## Bulk modulus and lattice parameter a of crystals of the Cu3Au type

Below are calculated bulk modulus and lattice parameter a for 11 crystals of the Cu3Au type. Method: PBEsol, program: VASP.

| crystal | bulk modulus (GPa) | a (Å) |
|---|---|---|
| La3In | 43 | 4.9689 |
| Fe3Sb | 129 | 3.7622 |
| CdPb3 | 48 | 4.8313 |
| La3Al | 44 | 4.8883 |
| Au3Rh | 198 | 4.0061 |
| La3Sn | 48 | 4.9490 |
| GdIn3 | 61 | 4.5816 |
| TiZn3 | 115 | 3.8564 |
| ZrIn3 | 84 | 4.4365 |
| Li3Hg | 27 | 4.0874 |
| YPt3 | 196 | 4.0624 |

Of all the crystals here, Fe3Sb has the smallest lattice parameter a, 3.7622 Å, and La3In the largest, 4.9689 Å. As a rule, though with exceptions, the lattice parameter a is smaller where the bulk modulus is higher. Compare La3Sn and Li3Hg: La3Sn has a bulk modulus of 48 GPa and Li3Hg one of 27 GPa, so La3Sn has the higher bulk modulus. Its lattice parameter a is larger, though: 4.9490 Å for La3Sn, 4.0874 Å for Li3Hg. Au3Rh and Fe3Sb are another exception: Au3Rh has the higher bulk modulus (198 GPa against 129 GPa), yet its lattice parameter a is larger (4.0061 Å against 3.7622 Å). The 3 crystals that contain lanthanum have a mean lattice parameter a of 4.9354 Å, the others one of 4.2030 Å.